Band gap, electron affinity and ionisation energy for a set of films that contain cadmium

This table contains the band gap, electron affinity and ionisation energy of 10 films that contain cadmium. All values were obtained from calculations with HSEsol in VASP. The calculations were performed on crystal structures that had first been relaxed with PBE.

```
crystal             crystal structure                    film  band gap (eV)  electron affinity (eV)  ionisation energy (eV)
Cd2Si2BiAs3(11-20)                  –  8 Å, Bi at the surface           0.68                     4.1                     4.8
Cd2HgTe2Se(100)                 I-4m2                   9.2 Å           1.53                     4.3                     5.8
Cd2TeSe(11-20)                   P3m1                  11.3 Å           1.94                     4.1                     6.1
ZnCdTe2(11-20)                   P3m1                   4.5 Å           3.17                     3.0                     6.2
HgCdSe2(11-20)                   P3m1                   4.4 Å           2.51                     3.8                     6.3
CdPdO2(110)                      Pmna                   7.0 Å           1.75                     4.6                     6.3
CdSe(110)                 zinc blende                   8.8 Å           2.16                     4.2                     6.4
CdHgSeS(11-20)                   P3m1                   4.3 Å           2.66                     3.8                     6.4
ZnCd2S3(100)                    I-4m2                   8.1 Å           2.72                     4.0                     6.7
CdS(110)                  zinc blende                  16.5 Å           2.24                     4.5                     6.7
```

Among these crystals, the band gap is largest for ZnCdTe2(11-20) (3.17 eV) and smallest for Cd2Si2BiAs3(11-20) (0.68 eV). In most cases, a larger band gap is accompanied by a smaller electron affinity. CdS(110) departs from this tendency: its band gap is larger than that of Cd2Si2BiAs3(11-20) (2.24 eV against 0.68 eV), yet its electron affinity is larger (4.5 eV against 4.1 eV).